Calculated values of Young's modulus and volume per atom for crystals of two elements

For 9 crystals of two elements, the Young's modulus and volume per atom were calculated with PBEsol using SIESTA, and the results are given in the table.

| crystal | structure | Young's modulus (GPa) | volume per atom (Å³) |
|---|---|---|---|
| NbZn3 | Cu3Au type | 218 | 14.43 |
| MnZn | CsCl type | 126 | 12.58 |
| Si2Ge | Imma | 140 | 21.18 |
| LiMg2 | P-3m1 | 42 | 21.56 |
| LiMg | CsCl type | 47 | 19.84 |
| AlRu | CsCl type | 294 | 13.26 |
| Mg3P2 | P-3m1 | 82 | 19.57 |
| SnS2 | I-42d | 24 | 26.79 |
| FeNi3 | Cu3Au type | 310 | 10.62 |

Values of the Young's modulus range from 24 GPa for SnS2 to 310 GPa for FeNi3. Across the table, a larger volume per atom mostly coincides with a lower Young's modulus. Counter to the trend, NbZn3 shows a Young's modulus of 218 GPa, which is higher than the 126 GPa found for MnZn, even though NbZn3 has the larger volume per atom (14.43 Å³ against 12.58 Å³). A mean Young's modulus of 57 GPa is obtained for the 3 crystals that contain magnesium, and one of 185 GPa for the rest.